**Computed density of states near the Fermi level, formation energy and volume per atom of crystals of space group P4mm**

Calculated here with r2SCAN+rVV10 in VASP 6.6.1: density of states near the Fermi level, formation energy and volume per atom of 10 crystals of space group P4mm, one row per crystal.

| crystal | DOS within 0.2 eV of the Fermi level (states/eV per atom) | formation energy (eV/atom) | volume per atom (Å³) |
|---|---|---|---|
| CdPbSe2 | 0.117 | -0.42 | 27.80 |
| CdSnSe2 | 0.134 | -0.29 | 27.30 |
| ZnGeSe2 | 0.180 | -0.08 | 23.68 |
| MgCdCu2O4 | 0.229 | -1.16 | 12.67 |
| GaInO2 | 0.251 | -1.22 | 15.61 |
| Nb2W2CN | 0.295 | -0.59 | 12.77 |
| GeSnI2O2 | 0.338 | -0.96 | 22.06 |
| GeSnCl2O2 | 0.408 | -1.12 | 16.34 |
| GeSnBr2O2 | 0.491 | -1.07 | 18.09 |
| V2TeI2O | 0.909 | -1.04 | 22.96 |

Set side by side, volume per atom and formation energy mostly move in the same direction, a larger volume per atom going with a higher formation energy. An exception is GeSnBr2O2 against Nb2W2CN. Its volume per atom is larger (18.09 Å³ against 12.77 Å³), yet its formation energy is lower (-1.07 eV/atom against -0.59 eV/atom). CdPbSe2 has the largest volume per atom of the set, 27.80 Å³, while the smallest volume per atom is that of MgCdCu2O4, 12.67 Å³. The volume per atom of MgCdCu2O4 is 12.67 Å³, close to the 12.77 Å³ of Nb2W2CN, yet the formation energy is -1.16 eV/atom for one and -0.59 eV/atom for the other. The 3 crystals that contain selenium have a mean volume per atom of 26.26 Å³, against 17.21 Å³ for the rest.